# Crystals that contain selenium: calculated effective electron mass and volume per atom

This table gathers calculated values of the effective electron mass and volume per atom for 11 crystals that contain selenium. All of them come from vdW-DF-cx calculations run in SIESTA.

| crystal | electron mass (mₑ) | volume per atom (Å³) |
|---|---|---|
| Mg2Cd3Hg3Se8 (P222) | 0.057 | 28.6 |
| Cd6TeSe2S3 (P31m) | 0.084 | 28.1 |
| GaIn3Se3S (P3m1) | 0.072 | 27.5 |
| Na5InSe4 (P2_1/m) | 0.229 | 26.7 |
| Na5InSe2S2 (P2_1) | 0.261 | 25.2 |
| ZnCdSeS (R3m) | 0.110 | 24.2 |
| MgZnSeS (R3m) | 0.157 | 23.3 |
| Zn5TeSeS3 (C222) | 0.129 | 22.3 |
| Zn5TeSeS3 (C222_1) | 0.129 | 22.3 |
| WSeS (P-6m2) | 0.441 | 18.9 |
| LiNbSe2O7 (Cmcm) | 0.880 | 13.2 |

Comparing the columns shows that a smaller effective electron mass mostly accompanies a larger volume per atom, even if the pattern has exceptions. One exception is Na5InSe2S2 compared with Zn5TeSeS3 (C222). Although the volume per atom of Na5InSe2S2 is larger, at 25.2 Å³ against 22.3 Å³, its effective electron mass of 0.261 mₑ is larger than the 0.129 mₑ of Zn5TeSeS3 (C222). For the 8 entries that contain sulfur, the effective electron mass averages 0.173 mₑ, compared with 0.389 mₑ for all other entries. Of the crystals in the table, LiNbSe2O7 has the largest effective electron mass, at 0.880 mₑ, and Mg2Cd3Hg3Se8 the smallest effective electron mass, at 0.057 mₑ.